For 8 crystals that contain lanthanum, maximum atomic spin moment and mean nearest-neighbour distance were calculated with r2SCAN, using VASP 6.6.1. The results are collected below.

```
crystal             max. spin moment of an atom (μB)  mean nearest-neighbour distance (Å)
LaFe5 (P6/mmm)                                  2.73                                2.581
LaAl2FeO6 (Fm-3m)                               3.89                                2.007
LaMnPO (P4/nmm)                                 3.85                                2.407
La2AlFeO6 (Fm-3m)                               4.11                                2.054
LaFeBi2O6 (R3)                                  4.08                                2.138
LaMgTiO4 (I4mm)                                 0.94                                1.924
NaLaTaFeO6 (F-43m)                              4.14                                2.131
La2CrNiO6 (Fm-3m)                               2.40                                2.075
```

Knowing the mean nearest-neighbour distance of a crystal in this table says little about its maximum atomic spin moment.